# Computed band gap and mean nearest-neighbour distance of some sheets that contain tin

Calculations with PBEsol in GPAW 26.7.0 give the band gap and mean nearest-neighbour distance of the 17 sheets that contain tin collected in the table.

```
crystal,band gap (eV),mean nearest-neighbour distance (Å)
Sn4S3O,1.5,2.3431
Sn3SeS5,1.4,2.5799
Ge3Sn2PbSe6,0.9,2.6089
SnPbTe2,0.8,2.9328
ScSn2BiSb2Te8,0.7,2.9718
Ge2Sn2TeSe3,0.7,2.6377
GeSn3Se4S4,0.6,2.5423
Zr2Sn2Se3S5,0.0,2.5560
GeSn2Te5Se,0.0,2.7883
TiTaSnSe6,0.0,2.5380
NbSnTe4,0.0,2.8054
ZrSnTe4,0.0,2.8870
GeSnBi4Se8,0.0,2.8127
ZrHfSn2Te8,0.0,2.8715
ZrSnSe3S,0.0,2.6015
NbSnS4,0.0,2.4845
Sn4TeSe2S5,0.0,2.6189
```

The mean nearest-neighbour distance ranges from 2.3431 Å for Sn4S3O to 2.9718 Å for ScSn2BiSb2Te8. Ordering the crystals by mean nearest-neighbour distance does not bring any evident order to their band gap. With a mean nearest-neighbour distance of 2.6089 Å, Ge3Sn2PbSe6 is very close to Sn4TeSe2S5, at 2.6189 Å. The band gap is another matter: 0.9 eV for Ge3Sn2PbSe6, 0.0 eV for Sn4TeSe2S5.